This table summarises the formation energy, mean nearest-neighbour distance and band gap of 11 crystals that contain yttrium. The values are not measured but were calculated with PBE in CP2K.

```
crystal	formation energy (eV/atom)	mean nearest-neighbour distance (Å)	band gap (eV)
LaLu2YO6 (P-3m1)	-3.4558	2.221	3.192
Y4InPd4Bi (P4/m)	-0.8779	2.892	0.000
YGaO3 (I4/mcm)	-2.5579	2.040	3.557
La2Y2Si3 (P-6m2)	-0.3809	2.790	0.000
YTaSi2 (Pmc2_1)	-0.5377	2.591	0.000
Lu2Y2SO5 (C2)	-3.2056	2.234	3.575
YAlInN3 (I4mm)	-0.7014	2.104	0.802
YAlInAs3 (I4mm)	-0.5183	2.729	0.000
Y3InN4 (R-3m)	-1.2380	2.425	0.942
YScTa2O8 (P2)	-3.2874	1.967	4.191
YGaSb2 (P3m1)	-0.3036	2.799	0.171
```

The mean nearest-neighbour distance is largest for Y4InPd4Bi, at 2.892 Å, and smallest for YScTa2O8, at 1.967 Å. The table shows a broad inverse tendency: where the band gap is larger, the mean nearest-neighbour distance is usually smaller. YGaSb2 departs from this tendency. Its band gap is larger than that of YTaSi2 (0.171 eV against 0.000 eV), yet its mean nearest-neighbour distance is larger (2.799 Å against 2.591 Å).